Calculated density, band gap and mean nearest-neighbour distance of crystals that contain chlorine

Here are the density, band gap and mean nearest-neighbour distance I calculated for 8 crystals that contain chlorine, using r2SCAN as implemented in VASP.

```
crystal              density (g/cm³)  band gap (eV)  mean nearest-neighbour distance (Å)
K2WBr3Cl3 (Fmm2)                 3.9            0.0                               2.6763
Ca2CuCl2O2 (I4/mmm)              3.6            0.0                               2.3229
BiCl3 (ReO3 type)                3.3            1.5                               2.6970
Rb2PtCl4 (P4/mmm)                3.7            2.2                               2.6168
LaBrCl2 (Pm)                     4.2            4.1                               2.9883
LaCl3 (P6_3/m)                   3.8            4.4                               2.9533
LaYCl6 (P-6)                     3.6            4.5                               2.8695
LuYCl2F4 (I4/mmm)                3.5            6.2                               2.2512
```

The mean band gap is 4.3 eV for the 3 crystals that contain lanthanum and 2.0 eV for all the others. In this set of crystals, knowing the band gap tells you little about the density.